This table collects the calculated surface energy and work function of 19 films with (11-20) faces. All values come from PBE calculations carried out in GPAW 26.7.0.

```
crystal         crystal structure    film  surface energy (J/m²)  work function (eV)
Zr(11-20)                     hcp   8.1 Å                   1.66               3.109
NaCoO2(11-20)            P6_3/mmc   4.4 Å                   1.42               3.326
Nb3VC2(11-20)                P3m1   6.2 Å                   3.03               3.342
ZrS(11-20)                WC type   6.9 Å                   1.66               3.402
ZrTe(11-20)               WC type  11.4 Å                   1.06               3.640
Li3GaIn(11-20)                R3m   6.9 Å                   0.68               3.858
LuSi2(11-20)               P6/mmm  10.2 Å                   0.55               3.869
GaInBi2(11-20)               R-3m   6.4 Å                   0.32               3.970
ZrNbSiB(11-20)                R3m   6.8 Å                   2.33               4.027
NbVN2(11-20)                 P3m1   6.2 Å                   1.34               4.140
AuPdSn2(11-20)              P-3m1   6.4 Å                   0.75               4.166
MgIn2N2(11-20)               R-3m   5.0 Å                   1.15               4.188
Cu2Au(11-20)            CdI2 type   7.0 Å                   1.39               4.198
MoN(11-20)                WC type   8.6 Å                   1.86               4.327
NiRu(11-20)                  R-3m   3.9 Å                   2.53               4.522
TaNbMo3(11-20)                R3m   6.8 Å                   2.80               4.613
GaSe(11-20)             NiAs type   5.7 Å                   0.36               5.027
BP(11-20)                    R-3m   4.8 Å                   1.98               5.435
ZnCuSe2(11-20)                R3m   4.0 Å                   0.31               5.733
```

The work function ranges from 3.109 eV for Zr(11-20) to 5.733 eV for ZnCuSe2(11-20). Judged from this table, surface energy and work function are not related in any obvious manner. For the 4 crystals that contain zirconium, the work function averages 3.545 eV. The remaining entries average 4.314 eV.